### Calculated minimum direct gap and effective electron mass of crystals of two elements

Below you will find 13 crystals of two elements, together with their minimum direct gap and effective electron mass. These numbers were calculated using VASP 6.6.1 and revTPSS. Note for beginners: the structures were not relaxed with the same method. That step was done beforehand with r2SCAN. The mean atomic mass in the table is not a result of the calculations. It follows directly from the chemical formula.

| crystal | minimum direct gap (eV) | mean atomic mass (u) | electron mass (mₑ) |
|---|---|---|---|
| Sc2Se3 (Pnma) | 0.31 | 65 | 0.679 |
| WSe3 (P4/ncc) | 0.57 | 105 | 0.392 |
| NaSb (P2_1/c) | 0.73 | 72 | 0.267 |
| CsSb (P2_1/c) | 0.75 | 127 | 0.452 |
| Si7Ge3 (Imm2) | 0.77 | 41 | 0.245 |
| KSb (P2_1/c) | 0.82 | 80 | 0.420 |
| CdS (P6_3mc) | 1.24 | 72 | 0.132 |
| InBr3 (R-3c) | 1.34 | 89 | 0.310 |
| InCl3 (R-3c) | 2.35 | 55 | 0.442 |
| Nb2O5 (Pbam) | 2.76 | 38 | 1.018 |
| SiC (R3m) | 2.79 | 20 | 0.485 |
| MgS (P6_3mc) | 3.69 | 28 | 0.264 |
| InF3 (R-3c) | 4.54 | 43 | 0.491 |

The effective electron mass ranges from 0.132 mₑ for CdS up to 1.018 mₑ for Nb2O5. If you compare the effective electron mass with the mean atomic mass, you will not find any clear pattern here. NaSb and MgS have nearly the same effective electron mass (0.267 mₑ and 0.264 mₑ), but their mean atomic mass differs clearly: 72 u against 28 u.